Computed distance to the site's neighbours and change in volume per atom of germanium-doped crystals

The table lists distance to the site's neighbours and change in volume per atom for 8 germanium-doped crystals, calculated at the MACE-MPA-0+D3(BJ) level with MACE.

```
crystal     crystal structure                      defect  mean distance to neighbours (Å)  change in volume (%)
Al3GaIn2N6               P31m  Ge-doped, cell of 36 atoms                            1.894                 −1.84
BiSbTe2Se                  Cm  Ge-doped, cell of 30 atoms                            2.917                 −1.69
GaIn2Se3                   P1  Ge-doped, cell of 36 atoms                            2.524                 −0.27
AlGaIn2O6               P-6m2  Ge-doped, cell of 40 atoms                            1.872                  0.02
Ga3Te2Se                 C2/m  Ge-doped, cell of 36 atoms                            2.554                  0.15
AlGa4InSb6               P3m1  Ge-doped, cell of 36 atoms                            2.696                  0.17
Bi2SiO5                Cmc2_1  Ge-doped, cell of 32 atoms                            2.145                  0.80
Si3N4                  P6_3/m  Ge-doped, cell of 28 atoms                            2.246                  3.57
```

Ge-doped BiSbTe2Se has the largest distance to the site's neighbours (2.917 Å), Ge-doped AlGaIn2O6 the smallest (1.872 Å). The change in volume per atom appears unrelated to the distance to the site's neighbours within this set.